The table below lists the maximum shift of a host atom and defect formation energy of 14 point defects in crystals that contain aluminium. All values were calculated with PET-OMat-S in UPET.

```
crystal,crystal structure,defect,max. shift of a host atom (Å),defect formation energy (eV)
Ga3AlAs4,Pmm2,"Al-on-Ga antisite (site 2 of 2), cell of 32 atoms",0.01,-0.295
ScAl3,Cu3Au type,"Al vacancy, cell of 31 atoms",0.02,0.847
GaAlN2,P3m1,"N vacancy (next to 4 Al), +1.6% biaxial strain in the (0001) plane, cell of 31 atoms",0.03,4.606
AlIn2Sb2As,P3m1,"As-on-In antisite (next to 1 As and 3 Sb), +2% biaxial strain in the (0001) plane, cell of 24 atoms",0.08,1.072
AlAs,wurtzite,"Al interstitial, cell of 49 atoms",0.11,3.538
TiAl10Mo,P312,"Al vacancy (site 3 of 5), cell of 35 atoms",0.12,1.654
YScAl2N4,P2/m,"Y vacancy, cell of 31 atoms",0.15,7.344
AlBN2,R3m,"B-on-Al antisite, cell of 28 atoms",0.20,0.093
Ti6Al16Ir7,Fm-3m,"Ti-on-Ir antisite (site 2 of 2), cell of 29 atoms",0.20,3.268
TiAl4Cu,I-4m2,"N interstitial, cell of 25 atoms",0.22,-0.361
AlInTeC,R3m,"In interstitial, cell of 29 atoms",0.26,2.303
AlIn4As5,R3m,"As vacancy (site 3 of 5), cell of 29 atoms",0.34,2.087
Al3SbP2,Cc,"Sb vacancy, cell of 35 atoms",0.69,2.956
Al2S3,Cc,"Al vacancy (site 2 of 2), cell of 29 atoms",1.02,2.041
```

For the crystals listed, defect formation energy and maximum shift of a host atom appear to be unrelated. Among these crystals, the defect formation energy is highest for the Y vacancy in YScAl2N4 and lowest for the N interstitial in TiAl4Cu, with values of 7.344 eV and -0.361 eV respectively.